Crystals that contain arsenic and their calculated band gaps

The table gives the band gaps calculated for 13 crystals that contain arsenic. The calculations were performed with VASP 6.6.1 at the r2SCAN+D3(BJ) level. The atomic positions and cell parameters had been optimized with PBEsol before these calculations were performed. Unlike the other columns, the mean atomic mass is determined by the composition alone and was not calculated.

<table>
<tr><th>crystal</th><th>mean atomic mass (u)</th><th>band gap (eV)</th></tr>
<tr><td>AlGaAsN (R3m)</td><td>46.4</td><td>0.0</td></tr>
<tr><td>GaInAsN (R3m)</td><td>68.4</td><td>0.0</td></tr>
<tr><td>Ag2AuAsCl6 (Fm-3m)</td><td>70.0</td><td>0.0</td></tr>
<tr><td>Li2PbAsP (P4mm)</td><td>65.4</td><td>0.0</td></tr>
<tr><td>GaSbAsP (R3m)</td><td>74.3</td><td>0.0</td></tr>
<tr><td>Cs2CuAsF6 (P4/mmm)</td><td>51.8</td><td>0.0</td></tr>
<tr><td>In5As4P (R3m)</td><td>90.5</td><td>0.3</td></tr>
<tr><td>AlInSbAs (P3m1)</td><td>84.6</td><td>0.4</td></tr>
<tr><td>AlInSbAs (Pmm2)</td><td>84.6</td><td>0.6</td></tr>
<tr><td>GaInAsP (I2_12_12_1)</td><td>72.6</td><td>0.9</td></tr>
<tr><td>AlGaInAs3 (Imm2)</td><td>72.7</td><td>1.0</td></tr>
<tr><td>Ga5As4P (R3m)</td><td>67.9</td><td>1.1</td></tr>
<tr><td>Al5As4P (R3m)</td><td>46.6</td><td>1.7</td></tr>
</table>

Within this set, the mean atomic mass and the band gap appear to be unrelated. For AlGaAsN and Al5As4P, the mean atomic mass is practically identical, at 46.4 u and 46.6 u, whereas the band gap differs markedly, at 0.0 eV and 1.7 eV. Down the group, the band gap decreases monotonically: Al5As4P 1.7 eV, Ga5As4P 1.1 eV, In5As4P 0.3 eV.